Crystals that contain selenium: band gap, formation energy and volume per atom

For 11 crystals that contain selenium, the table gives the band gap, formation energy and volume per atom that PBE calculations in CP2K yield.

\begin{tabular}{lrrrr}
\hline
crystal & structure & band gap (eV) & formation energy (eV/atom) & volume per atom (Å³) \\
\hline
CdPbSe2 & P-4m2 & 0.71 & -0.47 & 35.4 \\
Bi2Sb2Te5Se & Pm & 0.39 & -0.19 & 34.8 \\
K6NbSbSe8 & R3 & 1.30 & -1.00 & 34.0 \\
Cd4TeSe3 & Amm2 & 0.21 & -0.57 & 31.8 \\
Sc3BiTe4Se2 & Pm & 0.88 & -1.06 & 31.5 \\
In3Pb2Se2 & R-3m & 0.00 & -0.02 & 29.1 \\
MnCdSe2 & I-42d & 1.26 & -0.63 & 27.4 \\
LiAuSe & P4/mmm & 0.00 & -0.38 & 23.6 \\
Ge4SeS3 & Cmmm & 0.00 & -0.24 & 20.9 \\
CaOsSeO2 & P4/mmm & 0.00 & -1.14 & 16.8 \\
Ti2FeSeS3 & Cm & 0.00 & -1.08 & 16.0 \\
\hline
\end{tabular}

Compare Cd4TeSe3 and Sc3BiTe4Se2: the volume per atom is 31.8 Å³ and 31.5 Å³, nearly equal, while the band gap is 0.21 eV and 0.88 eV. As a rule, the band gap is larger where the volume per atom is larger. Compare Bi2Sb2Te5Se with MnCdSe2: the volume per atom is 34.8 Å³ for Bi2Sb2Te5Se and 27.4 Å³ for MnCdSe2, while the band gap is 0.39 eV and 1.26 eV. So the crystal with the larger volume per atom here has the smaller band gap.

Volumes from PBE usually come out slightly larger than measured ones, which makes the densities slightly too low. The results do not tell us whether each of these crystals can be made. Some are known only on paper.